## Calculated electron affinity, ionisation energy, band gap and surface energy for films that contain germanium

The table lists 12 films that contain germanium. For each one it gives the electron affinity, ionisation energy, band gap and surface energy. All values were calculated with PBEsol in GPAW 26.7.0.

| crystal | crystal structure | film | electron affinity (eV) | ionisation energy (eV) | band gap (eV) | surface energy (J/m²) |
|---|---|---|---|---|---|---|
| Al2Ge2O7(001) | C2/c | 13.7 Å | 4.7 | 7.93 | 3.245 | 1.21 |
| GeO2(001) | rutile | 7.2 Å | 6.5 | 7.00 | 0.534 | 2.38 |
| Si2GeN4(010) | P2_1/m | 6.0 Å | 4.5 | 6.22 | 1.686 | 2.52 |
| GeSe2(110) | I-42d | 8.1 Å | 4.6 | 6.04 | 1.455 | 0.53 |
| PbGeO3(001) | C2/m | 6.7 Å | 4.0 | 5.85 | 1.875 | 0.34 |
| Si2Ge2SnC(11-20) | P3m1 | 3.8 Å | 4.4 | 4.92 | 0.566 | 0.93 |
| GeSnTeS(11-20) | R3m | 4.1 Å | 3.9 | 4.85 | 1.002 | 0.24 |
| Ge2TeS(11-20) | R3m | 8.0 Å | 4.1 | 4.81 | 0.708 | 0.28 |
| Ge5Te4S(010) | Cm | 6.1 Å | 4.3 | 4.77 | 0.440 | 0.44 |
| Si6Ge3C(010) | Cm | 7.5 Å | 4.6 | 4.75 | 0.157 | 1.36 |
| GeSnTeSe(010) | Cm | 6.3 Å | 4.2 | 4.64 | 0.464 | 0.41 |
| K3AuGe4(100) | Pmmn | 13.1 Å | 2.5 | 3.06 | 0.564 | 0.33 |

- Al2Ge2O7(001) has the largest band gap in the table, with 3.245 eV. Si6Ge3C(010) has the smallest band gap, with 0.157 eV.
- As a rule, a larger band gap comes with a higher ionisation energy. There may be exceptions.
- Not all crystals follow it. GeSnTeS(11-20) has a larger band gap than GeO2(001), 1.002 eV versus 0.534 eV. Its ionisation energy, however, is lower: 4.85 eV versus 7.00 eV.
- There is a further exception. K3AuGe4(100) has a larger band gap than Ge5Te4S(010), 0.564 eV against 0.440 eV. Its ionisation energy, however, is lower. The values are 3.06 eV for K3AuGe4(100) and 4.77 eV for Ge5Te4S(010).
- Take the 3 crystals that contain oxygen. On average, their band gap is 1.885 eV. The other crystals average 0.782 eV.